### Computed density and volume per atom for a set of crystals that contain iron

For 13 crystals that contain iron we collect here the density and volume per atom, obtained from calculations with CHGNet 0.3.0 in the chgnet package. The mean atomic mass is not a result of the calculations. It follows directly from the chemical formula.

| crystal | density (g/cm³) | volume per atom (Å³) | mean atomic mass (u) |
|---|---|---|---|
| Fe2PbO4 (Ama2) | 5.47 | 16.596 | 54.70 |
| Fe2SiSn (P-6m2) | 7.10 | 15.111 | 64.62 |
| Fe2C (Pnnm) | 7.15 | 9.579 | 41.23 |
| FeCoAgPb (F-43m) | 10.63 | 16.793 | 107.46 |
| FeN (I4/mmm) | 6.88 | 8.431 | 34.93 |
| LaFe2BiO6 (R3) | 7.27 | 12.695 | 55.56 |
| Na2MnFeF6 (C2/m) | 3.55 | 12.655 | 27.08 |
| MnFeNi3Pd3 (Pmmm) | 9.63 | 13.059 | 75.77 |
| CaFe2As2 (I4/mmm) | 6.04 | 16.590 | 60.32 |
| Sr3FeTeO7 (I4mm) | 5.28 | 14.623 | 46.52 |
| La3Al2FeO9 (P-3m1) | 6.48 | 11.463 | 44.70 |
| Ba2Fe2Se2Cl2O (I4/mmm) | 5.08 | 22.943 | 70.13 |
| Fe2CoPd (P4/mmm) | 9.13 | 12.604 | 69.26 |

As a rule, crystals with a higher mean atomic mass also tend to have a larger volume per atom, though the tendency is not strict. A counterexample is provided by MnFeNi3Pd3 and Fe2PbO4. With a mean atomic mass of 75.77 u, MnFeNi3Pd3 lies above Fe2PbO4 at 54.70 u, but its volume per atom, at 13.059 Å³, is smaller than the 16.596 Å³ found for Fe2PbO4. In this set, no crystal exceeds Ba2Fe2Se2Cl2O in volume per atom (22.943 Å³), and none falls below FeN (8.431 Å³). Compare Ba2Fe2Se2Cl2O and Fe2CoPd: the mean atomic mass is 70.13 u and 69.26 u, nearly identical, whereas the volume per atom is 22.943 Å³ and 12.604 Å³.